# Crystals that contain boron: effective electron mass, effective hole mass and minimum direct gap

Listed below are 18 crystals that contain boron together with their effective electron mass, effective hole mass and minimum direct gap. These values were obtained from calculations with LAK performed in VASP. These calculations were performed on structures relaxed in advance with r2SCAN. The mean atomic mass given in the table was not a result of the calculations but followed directly from the chemical formula.

| crystal | structure | electron mass (mₑ) | hole mass (mₑ) | minimum direct gap (eV) | mean atomic mass (u) |
|---|---|---|---|---|---|
| Al2InBAs4 | Cm | 0.211 | 0.27 | 0.5 | 60 |
| AlGa2BSb4 | Cm | 0.220 | 0.12 | 0.4 | 83 |
| Ga2InBN4 | P3m1 | 0.225 | 0.55 | 1.5 | 40 |
| AlIn2BN4 | I-4 | 0.240 | 1.14 | 2.1 | 40 |
| AlGa2BAs4 | Cm | 0.293 | 0.20 | 1.2 | 60 |
| Al2InBN4 | Cm | 0.303 | 0.88 | 2.8 | 29 |
| B5Sb3As2 | Imm2 | 0.308 | 0.23 | 1.2 | 57 |
| Al3In2B3N8 | Pm | 0.348 | 0.67 | 2.7 | 28 |
| In4BP5 | Cm | 0.349 | 0.22 | 1.1 | 62 |
| B4PN3 | Cm | 0.376 | 0.31 | 1.6 | 15 |
| Al2InBP4 | Cm | 0.377 | 0.43 | 1.0 | 38 |
| AlBAs2 | I2_12_12_1 | 0.379 | 0.35 | 1.6 | 47 |
| AlGaBN3 | P3m1 | 0.418 | 0.60 | 4.2 | 25 |
| AlGaB2N4 | R3m | 0.429 | 0.65 | 4.4 | 22 |
| Al2B3P2N3 | Cm | 0.485 | 0.44 | 2.2 | 19 |
| ScGaBN3 | P-3m1 | 0.926 | 1.13 | 1.1 | 28 |
| Sc2Al3B3N8 | Pm | 1.713 | 1.38 | 2.8 | 20 |
| ScB4N5 | R3m | 3.030 | 0.70 | 2.6 | 16 |

The minimum direct gap was largest for AlGaB2N4, at 4.4 eV, and smallest for AlGa2BSb4, at 0.4 eV. Crystals with a larger minimum direct gap generally had a lower mean atomic mass. This did not hold for Al2InBN4 and B4PN3. The minimum direct gap of Al2InBN4, 2.8 eV, exceeded that of B4PN3, 1.6 eV, but the mean atomic mass of Al2InBN4 was higher, at 29 u against 15 u.